For 8 crystals that contain silicon, this entry gives maximum zone-centre phonon frequency without LO shift, minimum optical phonon frequency and mean nearest-neighbour distance as obtained from r2SCAN calculations in the unnamed code.

| crystal | structure | max. phonon at Γ, no LO shift (cm⁻¹) | min. optical phonon at Γ (cm⁻¹) | mean nearest-neighbour distance (Å) |
|---|---|---|---|---|
| BeAl2SiP4 | I-42m | 544.0 | 172.98 | 2.2586 |
| Si7Ge | Pmm2 | 510.0 | 116.58 | 2.3603 |
| Si3As4 | P31c | 433.4 | 59.01 | 2.3585 |
| Si3As4 | P6_3/m | 420.1 | −119.51 | 2.3675 |
| GaAuSiSe4 | I-4 | 410.7 | 23.32 | 2.3588 |
| TiPd3Si8 | Pm-3m | 375.7 | −121.13 | 2.5131 |
| PdWSi | half-Heusler | 250.5 | 163.75 | 2.5382 |
| Cd2Si | antifluorite | 177.3 | 101.24 | 2.7806 |

Between BeAl2SiP4, at 2.2586 Å, and Cd2Si, at 2.7806 Å, lie all other mean nearest-neighbour distances of the table. A larger mean nearest-neighbour distance goes, on the whole, with a lower maximum zone-centre phonon frequency without LO shift. Against the trend, Si7Ge combines a larger mean nearest-neighbour distance than Si3As4 (P31c) (2.3603 Å versus 2.3585 Å) with a higher maximum zone-centre phonon frequency without LO shift (510.0 cm⁻¹ versus 433.4 cm⁻¹). By convention, imaginary phonon frequencies are listed in the table as negative numbers. Any such value indicates that the structure is unstable in this form.